# Films that contain oxygen: ionisation energy and band gap

All values in the table below are results of calculations with HSE06@PBE in GPAW. They give the ionisation energy and band gap of 12 films that contain oxygen. Structural relaxation preceded the calculations and was carried out with PBEsol.

| crystal | crystal structure | film | ionisation energy (eV) | band gap (eV) |
|---|---|---|---|---|
| LuNbO4(001) | P2/c | 10.4 Å | 8.52 | 5.441 |
| YTaO4(010) | P2_1/c | 7.4 Å | 8.65 | 5.384 |
| Mg2As2O7(110) | C2/m | 5.1 Å | 9.07 | 5.319 |
| MgTa2O6(100) | P4_2/mnm | 9.5 Å | 9.31 | 5.230 |
| SiCO4(110) | C222_1 | 13.3 Å | 10.06 | 5.160 |
| TaBiO4(110) | I4_1/amd | 5.3 Å | 8.51 | 4.624 |
| Ba2ZrO4(001) | I4/mmm | 20.2 Å | 5.01 | 4.184 |
| Ba2SnO4(001) | I4/mmm | 19.9 Å | 5.02 | 3.986 |
| Zn2GeSn2O8(100) | C2/m | 5.2 Å | 8.43 | 3.857 |
| Al8In2O15(0001) | – | 11 Å, In at the surface | 5.86 | 3.686 |
| RbNaLi2O2(100) | Pmn2_1 | 6.9 Å | 4.16 | 2.810 |
| Mg10Zn3Sn2O15(100) | – | 13 Å, Sn at the surface | 6.60 | 2.461 |

Crystals with a higher ionisation energy tend to have a larger band gap as well. The tendency does not hold for SiCO4(110) and LuNbO4(001). With an ionisation energy of 10.06 eV, SiCO4(110) exceeds LuNbO4(001) (8.52 eV), but the band gap of SiCO4(110), 5.160 eV, is smaller than that of LuNbO4(001), 5.441 eV. A further exception is Mg10Zn3Sn2O15(100), whose ionisation energy of 6.60 eV is higher than the 5.01 eV of Ba2ZrO4(001), while its band gap of 2.461 eV is smaller than that of Ba2ZrO4(001) (4.184 eV). The 3 crystals that contain tin have a mean band gap of 3.435 eV. For the remaining crystals the mean is 4.649 eV. With almost equal ionisation energy, at 8.52 eV for LuNbO4(001) and 8.43 eV for Zn2GeSn2O8(100), the two crystals differ distinctly in band gap, at 5.441 eV and 3.857 eV respectively.